**Values of mean nearest-neighbour distance and surface energy for a set of films with (001) faces**

Here are 10 films with (001) faces with their mean nearest-neighbour distance and surface energy, calculated with PET-MAD-S 1.6 using UPET 0.3.1.

| crystal | crystal structure | film | mean nearest-neighbour distance (Å) | surface energy (J/m²) |
|---|---|---|---|---|
| MgF2(001) | rutile | 7.6 Å | 1.9134 | 1.210 |
| HfC(001) | rock salt | 9.3 Å | 2.2624 | 1.817 |
| Al2CuAu(001) | P2_1/m | 12.6 Å | 2.4853 | 1.447 |
| Mo2C(001) | Pbcn | 7.8 Å | 2.0714 | 3.208 |
| TiO2(001) | P2_1/c | 7.5 Å | 1.8276 | 0.829 |
| Cu2Ru(001) | I4/mmm | 5.8 Å | 2.5862 | 1.874 |
| ScSb(001) | rock salt | 8.8 Å | 2.8926 | 0.608 |
| FeSi(001) | P2_13 | 11.1 Å | 2.2714 | 2.680 |
| ReTeS(001) | F-43m | 5.0 Å | 2.4296 | 0.636 |
| Nb2W(001) | Fmmm | 6.9 Å | 2.7354 | 2.209 |

For these crystals, the mean nearest-neighbour distance does not follow the surface energy in any obvious way. The highest surface energy belongs to Mo2C(001) (3.208 J/m²), while ScSb(001) has the lowest (0.608 J/m²).